# Point defects in crystals that contain palladium: density of states near the Fermi level and defect formation energy

The table below lists the density of states near the Fermi level and defect formation energy of 14 point defects in crystals that contain palladium, as calculated with PBEsol in VASP.

```
crystal     crystal structure                                                defect  DOS within 0.4 eV of the Fermi level (states/eV per atom)  defect formation energy (eV)
PdPb2                  I4/mcm                          Pd vacancy, cell of 23 atoms                                                       0.46                          0.09
Ag6AuPd                P4/mmm                   Ag-on-Au antisite, cell of 32 atoms                                                       0.25                          0.18
FeNi2Pd                P4/mmm                   Ni-on-Fe antisite, cell of 32 atoms                                                       0.98                          0.33
TiPd2MoSi4             P4/mmm                      H interstitial, cell of 33 atoms                                                       0.46                          0.58
Au3Pd                  I4/mmm                          Pd vacancy, cell of 31 atoms                                                       0.33                          0.61
LaCu4Pd                   R3m           Cu vacancy (11-fold site), cell of 23 atoms                                                       0.42                          0.85
TiPdSi2                Pmn2_1                   Pd-on-Ti antisite, cell of 32 atoms                                                       0.43                          1.27
PdPtGe2                Pmn2_1                          Pd vacancy, cell of 31 atoms                                                       0.30                          1.41
TiPdGe                  P-62m  Ge vacancy (next to 6 Pd and 3 Ti), cell of 26 atoms                                                       0.67                          1.55
PdBi                NiAs type                          Bi vacancy, cell of 31 atoms                                                       0.52                          1.66
NiPdSi4                  R-3m                          Pd vacancy, cell of 23 atoms                                                       0.32                          1.98
PdPtSi2                P2_1/m                          Pt vacancy, cell of 31 atoms                                                       0.26                          2.36
PdTe                   P4_2/m                          Te vacancy, cell of 31 atoms                                                       0.38                          2.38
MgPd5P                 P4/mmm                    Mg-on-P antisite, cell of 28 atoms                                                       0.48                          2.68
```

Of the crystals listed, the Ni-on-Fe antisite in FeNi2Pd has the highest density of states near the Fermi level, 0.98 states/eV per atom, and the Ag-on-Au antisite in Ag6AuPd the lowest, 0.25 states/eV per atom. Sorting the crystals by density of states near the Fermi level gives no recognizable order in the defect formation energy.

Defect energies are given for neutral defects, with atoms exchanged with the pure elements.